The table below lists the band gap and electron affinity of 13 films with (100) faces, as I calculated them with HSE06@PBE in GPAW. Before the calculations, the crystal structures had been relaxed with PBE.

| crystal | crystal structure | film | band gap (eV) | electron affinity (eV) |
|---|---|---|---|---|
| PdPtS2(100) | – | 9 Å, S at the surface | 1.0 | 5.24 |
| AlIn2N3(100) | Cmc2_1 | 15.4 Å | 1.7 | 4.25 |
| Al2SeS(100) | Pmn2_1 | 5.6 Å | 1.3 | 4.13 |
| Cd3TeSeS(100) | Imm2 | 8.9 Å | 1.8 | 4.10 |
| LiAg3Cl4(100) | C2/m | 12.8 Å | 3.1 | 4.08 |
| HgWTeO6(100) | P-42_1m | 5.3 Å | 4.4 | 3.86 |
| In2Se3(100) | Imm2 | 4.2 Å | 2.6 | 3.81 |
| GaInAsP(100) | Pmn2_1 | 8.3 Å | 1.8 | 3.72 |
| ZnCd2Te3(100) | I-4m2 | 9.1 Å | 2.1 | 3.61 |
| SiO2(100) | rutile | 10.6 Å | 6.5 | 3.44 |
| AlGaO3(100) | C2/m | 17.7 Å | 4.8 | 3.43 |
| Li3PS4(100) | I-42m | 14.0 Å | 3.1 | 3.40 |
| CsNa2BO3(100) | Pmmn | 8.8 Å | 3.3 | 2.03 |

The band gap ranges from 1.0 eV for PdPtS2(100) to 6.5 eV for SiO2(100). Where the electron affinity is larger, the band gap tends to be smaller. I note LiAg3Cl4(100) and GaInAsP(100) as one departure from the rule. The electron affinity of LiAg3Cl4(100) (4.08 eV) is larger than that of GaInAsP(100) (3.72 eV), and still its band gap, 3.1 eV, is larger than 1.8 eV. HgWTeO6(100) and ZnCd2Te3(100) also go against the tendency: HgWTeO6(100) has the larger electron affinity (3.86 eV against 3.61 eV), yet its band gap is larger than that of ZnCd2Te3(100) (4.4 eV against 2.1 eV). I would point to SiO2(100) and Li3PS4(100), whose electron affinity is 3.44 eV and 3.40 eV, nearly the same, while the band gap is 6.5 eV for SiO2(100) and 3.1 eV for Li3PS4(100).